# Computed basal-plane product of resistivity and mean free path and lattice parameter c for a set of crystals of space group P4/nmm that contain antimony

We start with 8 crystals of space group P4/nmm that contain antimony. Their basal-plane product of resistivity and mean free path and lattice parameter c were calculated with PBEsol in the unnamed plane-wave code, and the table shows the results. Do not mistake the mean atomic mass for a computed property, because it comes straight from the formula of each crystal.

| crystal | basal-plane product of resistivity and mean free path (×10⁻¹⁶ Ω m²) | mean atomic mass (u) | c (Å) |
|---|---|---|---|
| LiZnSb | 77.9 | 64.69 | 6.7043 |
| NaZnSb | 61.2 | 70.04 | 7.4011 |
| TiGeSb | 12.6 | 80.75 | 8.1455 |
| ZrGeSb | 13.5 | 95.20 | 8.5973 |
| NbGeSb | 39.1 | 95.77 | 8.1939 |
| ZnInSb | 11.7 | 100.65 | 9.1158 |
| TaSiSb | 34.7 | 110.27 | 8.1156 |
| ScHfSb | 11.0 | 115.07 | 7.7336 |

LiZnSb stands out with the largest basal-plane product of resistivity and mean free path in the table (77.9 ×10⁻¹⁶ Ω m²), while the smallest basal-plane product of resistivity and mean free path belongs to ScHfSb (11.0 ×10⁻¹⁶ Ω m²). A larger basal-plane product of resistivity and mean free path and a lower mean atomic mass tend to go together in these crystals, even if not every crystal fits the pattern. Not every pair follows this pattern. Compare NbGeSb and TiGeSb: NbGeSb has the larger basal-plane product of resistivity and mean free path, 39.1 ×10⁻¹⁶ Ω m² to 12.6 ×10⁻¹⁶ Ω m², and still its mean atomic mass, 95.77 u, is higher than the 80.75 u of TiGeSb. Averaged over the 3 crystals that contain zinc, the basal-plane product of resistivity and mean free path is 50.3 ×10⁻¹⁶ Ω m². For the remaining crystals the average is 22.2 ×10⁻¹⁶ Ω m².